Here 19 films with (100) faces that contain selenium are compared by their mean nearest-neighbour distance and surface energy, each value calculated with SevenNet-l3i5 as implemented in SevenNet.

```
crystal          crystal structure    film  mean nearest-neighbour distance (Å)  surface energy (J/m²)
Li3PSe2S2(100)             P-42_1m   9.2 Å                                2.258                  0.181
Ni6SiSe2(100)                 I4mm   5.3 Å                                2.338                  1.086
Cu2GeSe3(100)                 Imm2   4.0 Å                                2.359                  0.230
CuSe2(100)                    Pnnm   9.9 Å                                2.406                  0.213
Zn5TeSe4(100)                I-4m2   6.1 Å                                2.455                  0.346
Pd2TeSe3(100)                 P2_1  18.2 Å                                2.475                  0.226
Zn4HgTeSe4(100)               Imm2   8.4 Å                                2.486                  0.255
In4SeS5(100)                    C2   9.7 Å                                2.509                  0.243
ThSeO(100)                  P4/nmm   4.0 Å                                2.535                  0.483
NaCuSe(100)                 P4/nmm   6.0 Å                                2.570                  0.281
Cd3TeSeS(100)                 Imm2   6.6 Å                                2.619                  0.271
Sn7Se5S2(100)                 C2/m   8.4 Å                                2.732                  0.220
Sc2GeTe3Se(100)               Imm2  14.5 Å                                2.741                  0.148
Cd5Se4S(100)                  Immm   5.9 Å                                2.758                  0.591
Pb7Se2S5(100)                 C2/m   8.2 Å                                2.760                  0.267
Pb2SeS(100)                 P4/nmm   4.3 Å                                2.793                  0.152
TlBiSeS(100)                  C2/m  15.1 Å                                2.916                  0.118
Pb5Se4S(100)                  Immm   6.5 Å                                2.963                  0.493
Pb3TeSe2(100)                 Immm   9.6 Å                                3.030                  0.191
```

At the top of the range stands Pb3TeSe2(100), with a mean nearest-neighbour distance of 3.030 Å. At the bottom stands Li3PSe2S2(100), with 2.258 Å. Plotted against each other, mean nearest-neighbour distance and surface energy would show no clear trend in this table. Both Ni6SiSe2(100) and Cu2GeSe3(100) have close values of mean nearest-neighbour distance (2.338 Å and 2.359 Å), yet Ni6SiSe2(100) has a surface energy of 1.086 J/m² and Cu2GeSe3(100) one of 0.230 J/m².